Computed maximum zone-centre phonon frequency without LO shift, volume per atom and transverse speed of sound: crystals with the Heusler structure

In this example we computed the maximum zone-centre phonon frequency without LO shift, volume per atom and transverse speed of sound of 9 crystals with the Heusler structure. Every calculation used PBEsol and was run in GPAW.

| crystal | max. phonon at Γ, no LO shift (cm⁻¹) | volume per atom (Å³) | transverse speed of sound (km/s) |
|---|---|---|---|
| Ni2AgGe | 228 | 12.73 | 1.012 |
| KAg2Sb | 184 | 22.51 | 1.280 |
| LuTlCu2 | 158 | 17.14 | 1.784 |
| KNa2P | 168 | 22.96 | 2.680 |
| AlRu2Mo | 320 | 13.89 | 3.140 |
| TiAlRu2 | 333 | 13.70 | 3.456 |
| LiAl2Rh | 456 | 13.51 | 3.533 |
| Li2TiAl | 473 | 14.60 | 4.361 |
| VAlFe2 | 389 | 11.32 | 4.596 |

The maximum zone-centre phonon frequency without LO shift was highest for Li2TiAl at 473 cm⁻¹ and lowest for LuTlCu2 at 158 cm⁻¹. As a rule, a higher maximum zone-centre phonon frequency without LO shift went along with a higher transverse speed of sound in this table. The rule was a tendency, and it had exceptions.

The trend breaks for Ni2AgGe and LuTlCu2. Although the maximum zone-centre phonon frequency without LO shift of Ni2AgGe is higher (228 cm⁻¹, compared with 158 cm⁻¹ for LuTlCu2), the transverse speed of sound of Ni2AgGe is lower (1.012 km/s, compared with 1.784 km/s). The 5 crystals that contain aluminium had a mean maximum zone-centre phonon frequency without LO shift of 394 cm⁻¹. For the other crystals the mean was 184 cm⁻¹.